The table below lists the formation energy, density of states near the Fermi level and mean nearest-neighbour distance of 9 crystals that contain vanadium, calculated with PBEsol in VASP.

| crystal | formation energy (eV/atom) | DOS within 0.2 eV of the Fermi level (states/eV per atom) | mean nearest-neighbour distance (Å) |
|---|---|---|---|
| VMoSe5 (I4mm) | 0.0012 | 0.67 | 2.3127 |
| V4AlPd2Bi (Cm) | -0.0356 | 1.00 | 2.4918 |
| NbV3Si4 (Pmmm) | -0.3752 | 0.69 | 2.5081 |
| HfV2NiSi4 (Pm) | -0.4739 | 0.63 | 2.3960 |
| ZrTiV2Si4 (Pm) | -0.6289 | 0.67 | 2.4615 |
| TiTa2VC4 (C2/m) | -0.7009 | 0.41 | 2.1466 |
| HfTaVC3 (P3m1) | -0.7180 | 0.28 | 2.1733 |
| Sr2VAsO6 (P4/mmm) | -2.4247 | 0.25 | 2.0897 |
| Rb2KVF6 (Fm-3m) | -2.8807 | 0.75 | 2.2313 |

Formation energy and mean nearest-neighbour distance follow each other loosely: the crystals with a higher formation energy are mostly those with a larger mean nearest-neighbour distance. A counterexample is given by VMoSe5 and NbV3Si4. Although VMoSe5 has the higher formation energy (0.0012 eV/atom against -0.3752 eV/atom), a smaller mean nearest-neighbour distance is obtained for it (2.3127 Å against 2.5081 Å). In terms of formation energy, VMoSe5 comes out on top with 0.0012 eV/atom, and Rb2KVF6 at the bottom with -2.8807 eV/atom.